### Calculated mean nearest-neighbour distance, maximum atomic spin moment and formation energy for crystals that contain oxygen

Below are 6 crystals that contain oxygen. For each, mean nearest-neighbour distance, maximum atomic spin moment and formation energy were computed with PBE in Quantum ESPRESSO.

| crystal | structure | mean nearest-neighbour distance (Å) | max. spin moment of an atom (μB) | formation energy (eV/atom) |
|---|---|---|---|---|
| La2RuBiO6 | R3 | 2.174 | 0.61 | -2.092 |
| Sr2LaRuO6 | R-3 | 2.131 | 1.56 | -2.371 |
| LaFeO3 | cubic perovskite | 2.098 | 2.64 | -2.361 |
| Cr2BiSbO6 | R3 | 2.086 | 2.47 | -1.375 |
| MnFeC2O6 | R-3 | 1.475 | 4.19 | -1.327 |
| FeNiC2O6 | R-3 | 1.462 | 3.54 | -1.161 |

No crystal in the table exceeds FeNiC2O6 in formation energy, at -1.161 eV/atom. None falls below Sr2LaRuO6, at -2.371 eV/atom. Formation energy and mean nearest-neighbour distance run in opposite directions, as a rule. A higher formation energy mostly comes with a smaller mean nearest-neighbour distance.

Compare La2RuBiO6 with Sr2LaRuO6. The formation energy is -2.092 eV/atom for La2RuBiO6 and -2.371 eV/atom for Sr2LaRuO6. The mean nearest-neighbour distance is 2.174 Å and 2.131 Å. So La2RuBiO6 has the higher formation energy and yet the larger mean nearest-neighbour distance. The 3 crystals that contain lanthanum have a mean formation energy of -2.275 eV/atom. The others average -1.288 eV/atom.